Lattice parameter c, minimum optical phonon frequency and elastic constant C33 for a set of crystals with the wurtzite structure

For 17 crystals with the wurtzite structure, we calculated lattice parameter c, minimum optical phonon frequency and elastic constant C33 with PET-OMat-S, using UPET 0.3.1. The results are given in the following table.

\begin{tabular}{lrrr}
\hline
crystal & c (Å) & min. optical phonon at Γ (cm⁻¹) & C33 (GPa) \\
\hline
BN & 4.22 & 456.4 & 1021 \\
BP & 5.31 & 215.5 & 435 \\
GaN & 5.24 & 146.2 & 369 \\
AlN & 5.01 & 232.7 & 363 \\
SnC & 5.87 & 103.6 & 276 \\
CuO & 5.34 & 63.4 & 238 \\
GaP & 6.40 & 69.9 & 174 \\
AlAs & 6.64 & 73.1 & 139 \\
MgO & 5.13 & 185.2 & 126 \\
CdO & 5.81 & 65.2 & 113 \\
InAs & 7.17 & 40.7 & 98 \\
AlSb & 7.22 & 50.1 & 97 \\
GaSb & 7.20 & 39.8 & 93 \\
CdSe & 7.16 & 37.0 & 75 \\
MgS & 6.47 & 87.0 & 74 \\
CdTe & 7.67 & 28.0 & 58 \\
LiCl & 6.29 & 75.5 & 38 \\
\hline
\end{tabular}

The highest elastic constant C33 in the table belongs to BN, at 1021 GPa, and the lowest to LiCl, at 38 GPa. There is a general tendency for the elastic constant C33 to be lower in crystals whose lattice parameter c is larger. Not every pair follows the rule. For InAs the lattice parameter c is 7.17 Å and for LiCl it is 6.29 Å, yet the elastic constant C33 of InAs (98 GPa) is higher than that of LiCl (38 GPa). The series BN 1021 GPa, AlN 363 GPa, GaN 369 GPa replaces one element by the next one down the same group, and the elastic constant C33 does not change in a single direction.